For 15 films with (110) faces that contain nitrogen, the density of states near the Fermi level and work function were calculated with PBE. The calculations were done in CP2K. The table shows the results. Before these calculations, all structures were relaxed with PBEsol.

| crystal | crystal structure | film | DOS within 0.2 eV of the Fermi level (states/eV per atom) | work function (eV) |
|---|---|---|---|---|
| HfTi2N2O(110) | I4mm | 4.3 Å | 0.5 | 2.345 |
| ZrTi2N2O(110) | I4mm | 6.6 Å | 0.4 | 2.345 |
| HfTi2N3(110) | I4/mmm | 4.3 Å | 0.5 | 2.385 |
| ZrTi2N3(110) | I4/mmm | 4.4 Å | 0.5 | 2.392 |
| Hf2CN(110) | P4/mmm | 4.5 Å | 0.3 | 2.535 |
| HfTiNbN3(110) | I4mm | 8.7 Å | 0.4 | 2.699 |
| ZrNbCN(110) | P4/mmm | 4.5 Å | 0.4 | 2.718 |
| HfTi2CN2(110) | I4/mmm | 4.4 Å | 0.5 | 2.748 |
| ZrHfNbN3(110) | I4mm | 4.5 Å | 0.4 | 2.787 |
| TiN(110) | rock salt | 7.4 Å | 0.5 | 3.048 |
| Ti2N(110) | I4_1/amd | 7.3 Å | 0.9 | 3.163 |
| ScN(110) | rock salt | 4.7 Å | 0.3 | 3.261 |
| Nb5CN4(110) | I4/m | 14.8 Å | 0.4 | 3.284 |
| MoN(110) | I4/mmm | 4.0 Å | 0.4 | 3.660 |
| TaMo2SbN2(110) | P4mm | 8.7 Å | 0.5 | 4.385 |

The work function does not show a clear connection to the density of states near the Fermi level here. The 8 crystals that contain titanium have a mean work function of 2.641 eV. The other crystals have a mean work function of 3.233 eV.